The table below lists the bulk modulus and Young's modulus of 14 crystals that contain phosphorus, all calculated with MACE-MPA-0 in MACE 0.3.16. These calculations do not establish that all the crystals can be made, and some of them exist only on paper.

| crystal | bulk modulus (GPa) | Young's modulus (GPa) |
|---|---|---|
| Ga3In3As4P2 (Pm) | 60.08 | 71.65 |
| Sr2InPO6 (P4/mmm) | 120.26 | 189.03 |
| CoCuP4 (P-1) | 119.79 | 130.79 |
| CrMoP2 (P-3m1) | 199.02 | 322.70 |
| GaTlAsP (Ima2) | 57.91 | 54.30 |
| Al2PN (Pmn2_1) | 115.02 | 130.41 |
| Pd16SbPI2 (I-4) | 109.86 | 60.44 |
| Ga8PN7 (Fm-3m) | 175.63 | 190.32 |
| SiAsPO7 (P2_1) | 134.90 | 205.82 |
| HfP2S6 (Fdd2) | 9.82 | 11.78 |
| Al4Ga2InAs6P (Cm) | 73.86 | 85.44 |
| Ga6P5N (Cm) | 55.56 | 72.49 |
| La4Zn8As3PC4 (I4mm) | 83.26 | 82.91 |
| Ga8As2PN5 (Imm2) | 73.89 | 82.32 |

The Young's modulus is highest for CrMoP2 (322.70 GPa) and lowest for HfP2S6 (11.78 GPa). The bulk modulus tends to follow the Young's modulus, being higher for most crystals whose Young's modulus is higher. Al4Ga2InAs6P and Pd16SbPI2 go against this tendency: with a Young's modulus of 85.44 GPa, Al4Ga2InAs6P exceeds Pd16SbPI2 (60.44 GPa) in this respect, yet its bulk modulus, 73.86 GPa, is lower than that of Pd16SbPI2, 109.86 GPa.